**Mean nearest-neighbour distance, band gap and electron affinity of films with (11-20) faces**

Shown below are 18 films with (11-20) faces with their mean nearest-neighbour distance, band gap and electron affinity. All values were calculated with PBE using VASP 6.6.1.

```
crystal             crystal structure    film  mean nearest-neighbour distance (Å)  band gap (eV)  electron affinity (eV)
CdTe(11-20)                  wurtzite   9.3 Å                                2.811           1.58                     3.9
Pb2SeS(11-20)                    P3m1  10.1 Å                                2.789           1.52                     3.0
In2SbAs(11-20)                   P3m1   9.1 Å                                2.706           0.87                     4.0
InAuTeSe(11-20)                   R3m   6.8 Å                                2.652           0.30                     4.6
SrIn2P2(11-20)               P6_3/mmc   8.3 Å                                2.628           0.42                     3.2
Mg2AsI(11-20)                     R3m   6.7 Å                                2.601           1.36                     3.6
Al2GaSb2As(11-20)                P3m1   4.3 Å                                2.536           1.50                     3.7
ZnCdHgSe3(11-20)                 P3m1   4.3 Å                                2.511           1.69                     4.0
AlGaInAs3(11-20)                 P3m1   6.2 Å                                2.504           0.45                     4.7
Zn5Te3Se2(11-20)                  R3m   4.3 Å                                2.501           2.33                     3.2
Al2GaIn2As5(11-20)                R3m   4.2 Å                                2.486           1.71                     3.6
Ga5As4P(11-20)                    R3m   8.1 Å                                2.437           1.11                     3.9
GaBSb2(11-20)                     R3m   8.1 Å                                2.374           0.30                     4.3
MgSnTeC(11-20)                    R3m   3.9 Å                                2.249           1.15                     3.7
LaYO3(11-20)                     P3m1   5.7 Å                                2.198           2.43                     1.4
Mg3ZnO4(11-20)                   R-3m   7.6 Å                                2.051           1.27                     3.4
AlGaAg2O4(11-20)                P-3m1   7.4 Å                                1.938           1.01                     4.3
ZnO(11-20)                   wurtzite   4.9 Å                                1.919           1.59                     4.4
```

The mean nearest-neighbour distance does not follow the band gap in any clear way for these crystals. With 1.58 eV and 1.59 eV, CdTe(11-20) and ZnO(11-20) are nearly matched in band gap. In mean nearest-neighbour distance, however, they differ clearly: 2.811 Å for CdTe(11-20) and 1.919 Å for ZnO(11-20).